This table gives the density, band gap, maximum zone-centre phonon frequency without LO shift and mean nearest-neighbour distance of 9 crystals of space group C2/c, as obtained from PBE calculations carried out in the unnamed plane-wave code. PBE usually gives volumes slightly larger than measured ones, and so densities that are slightly too low.

```
crystal  density (g/cm³)  band gap (eV)  max. phonon at Γ, no LO shift (cm⁻¹)  mean nearest-neighbour distance (Å)
Cr2Br5             4.306           0.24                                   251                                2.526
InAuS3             5.878           0.53                                   322                                2.424
Cr2Cl5             2.892           0.26                                   305                                2.365
CsBiO2             5.911           2.37                                   536                                2.329
RbBiO2             5.914           2.16                                   525                                2.297
Ba2MnO3            5.748           0.71                                   538                                2.244
NaBiO2             6.789           1.22                                   457                                2.213
ScAlO3             4.107           3.97                                   727                                1.925
AgAsO3             4.834           0.80                                   851                                1.809
```

The mean nearest-neighbour distance ranges from 1.809 Å for AgAsO3 to 2.526 Å for Cr2Br5. Looking down the table, one sees that the mean nearest-neighbour distance mostly runs opposite to the maximum zone-centre phonon frequency without LO shift: crystals with a higher maximum zone-centre phonon frequency without LO shift usually have a smaller mean nearest-neighbour distance. A comparison of CsBiO2 with NaBiO2 runs against this tendency: CsBiO2 has a higher maximum zone-centre phonon frequency without LO shift (536 cm⁻¹ against 457 cm⁻¹), and yet its mean nearest-neighbour distance, 2.329 Å, is larger than the 2.213 Å of NaBiO2.